### Calculated Young's modulus and longitudinal speed of sound for crystals that contain iron

Here we look at 15 crystals that contain iron. For each one, the table gives the Young's modulus and longitudinal speed of sound, calculated with MACE-MPA-0 using MACE.

```
crystal      structure  Young's modulus (GPa)  longitudinal speed of sound (km/s)
ZrFe6Si6        P6/mmm                    250                                 6.9
Fe2Co21B6        Fm-3m                    284                                 6.7
TiGaFeCo         F-43m                    247                                 6.3
Fe4Co3Ni          Cmmm                    229                                 6.2
Fe3Co2Ni7         Pmm2                    250                                 6.2
Fe2SbAsS2           Pc                    218                                 6.1
MnFe2Co3Ni6       Pmm2                    243                                 6.0
FeCo6             R-3m                    186                                 5.5
VFeAs2          Pmn2_1                    183                                 5.4
Fe3Pd             Immm                    168                                 5.3
MnFe4Ni3Pt2         Pm                    214                                 5.2
Mn5Fe3Co4         Pmmm                    203                                 5.1
MnFePt2           Pmmm                    190                                 4.5
Y6FeCu3            P-6                     51                                 3.8
FeNiBi2           Cmmm                     67                                 3.2
```

Among these crystals, the Young's modulus is highest for Fe2Co21B6, where it reaches 284 GPa. It is lowest for Y6FeCu3, at 51 GPa. In this table, a higher Young's modulus mostly comes with a higher longitudinal speed of sound. We should read this as a tendency, since not every pair of crystals follows it. One exception is given by MnFe4Ni3Pt2 and FeCo6, with values of Young's modulus of 214 GPa and 186 GPa and values of longitudinal speed of sound of 5.2 km/s and 5.5 km/s. Here the crystal with the higher Young's modulus, MnFe4Ni3Pt2, has the lower longitudinal speed of sound.